## Worked example: net spin moment per atom, band gap and mean nearest-neighbour distance of crystals of space group F-43m

For this exercise we take 13 crystals of space group F-43m and tabulate their net spin moment per atom, band gap and mean nearest-neighbour distance. Every value was calculated with r2SCAN, using VASP.

```
crystal     net moment per atom (μB)  band gap (eV)  mean nearest-neighbour distance (Å)
MnNiRhPb                       1.249           0.00                                 2.72
Sc4MnZnSe8                     0.357           0.61                                 2.56
KLaTaFeO6                      0.500           0.95                                 2.14
V4FeS8                         0.772           0.00                                 2.30
CaLaTiFeO6                     0.500           0.79                                 2.10
BaLaTiFeO6                     0.500           0.94                                 2.13
Fe2PtSn                        1.423           0.00                                 2.69
ZnCr4CoO8                      1.071           1.77                                 1.98
BaSrNiWO6                      0.200           2.52                                 2.12
CaNbFePbO6                     0.500           0.91                                 2.14
CaCr4CoO8                      1.071           1.74                                 2.00
MnNiRhSn                       1.238           0.00                                 2.67
BaCaCoWO6                      0.300           0.00                                 2.12
```

Averaged over the 8 crystals that contain oxygen, the band gap comes to 1.20 eV, compared with 0.12 eV for the rest. Crystals with a larger band gap tend, on the whole, to have a smaller mean nearest-neighbour distance.

Compare Sc4MnZnSe8 with BaCaCoWO6. The band gap of Sc4MnZnSe8 is larger (0.61 eV against 0.00 eV), while its mean nearest-neighbour distance is larger (2.56 Å against 2.12 Å). Comparing KLaTaFeO6 with CaLaTiFeO6 gives another exception. Although KLaTaFeO6 has the larger band gap, at 0.95 eV against 0.79 eV, its mean nearest-neighbour distance of 2.14 Å is larger than the 2.10 Å found for CaLaTiFeO6.